Exercise: comparing minimum optical phonon frequency, density and volume per atom across crystals that contain magnesium

Let us work through a set of 13 crystals that contain magnesium. Their minimum optical phonon frequency, density and volume per atom were calculated with MACE at the MACE-MPA-0 level and are listed below. One column is different: the mean atomic mass is simply taken from the formula of each crystal.

```
crystal        structure  mean atomic mass (u)  min. optical phonon at Γ (cm⁻¹)  density (g/cm³)  volume per atom (Å³)
Mg2Pb4TeSe4S        Amm2                112.75                          -116.45             6.63                 28.24
MgAlIr2          Heusler                108.93                           148.96            12.64                 14.31
MgZn2TeS2           Imm2                 57.80                            45.70             3.95                 24.30
Mg3Sn         Cu3Au type                 47.91                           119.03             3.54                 22.47
Na2MgSn         P6_3/mmc                 47.25                            46.13             2.85                 27.57
CaNdMg4            F-43m                 46.92                            91.41             2.79                 27.95
MgGe2B2             Pnnm                 38.24                            69.94             4.28                 14.83
CaMg4Zr            P-6m2                 38.09                            74.19             2.50                 25.26
Mg2Sc6C            Fm-3m                 36.71                            57.98             2.77                 21.99
MgNb2O6          P-42_1m                 34.01                           -89.72             4.66                 12.12
MgCuO2             P-4m2                 29.96                           183.25             4.59                 10.83
Mg2ZrTiO6          Fm-3m                 28.37                          -297.49             3.71                 12.69
Mg3Al2SnO8            Cm                 26.68                           124.10             4.01                 11.05
```

If we sort by volume per atom, Mg2Pb4TeSe4S comes out on top with 28.24 Å³ and MgCuO2 ends up last with 10.83 Å³. As a rule, volume per atom and mean atomic mass move together in this table. A larger volume per atom tends to come with a higher mean atomic mass, though not in every case.

A departure from this is found for CaMg4Zr and MgAlIr2. Although the volume per atom of CaMg4Zr is larger (25.26 Å³ versus 14.31 Å³), its mean atomic mass is lower (38.09 u versus 108.93 u). The same kind of exception turns up again for CaNdMg4 and MgZn2TeS2. Here CaNdMg4 has the larger volume per atom, 27.95 Å³ against 24.30 Å³ for MgZn2TeS2, yet its mean atomic mass of 46.92 u is lower than the 57.80 u found for MgZn2TeS2. Compare Mg2Pb4TeSe4S and CaNdMg4. Their volume per atom is nearly the same (28.24 Å³ and 27.95 Å³), but their mean atomic mass differs clearly: 112.75 u against 46.92 u. Among the crystals, 4 contain oxygen. Their volume per atom averages 11.67 Å³, and that of the other crystals averages 22.99 Å³. Look at the signs in the phonon table. Any negative entry is how an imaginary frequency is written, and an imaginary frequency tells us the structure is not stable in this form. Keep in mind that some of these crystals exist only on paper, and calculations of this kind cannot tell us whether all of them can be made.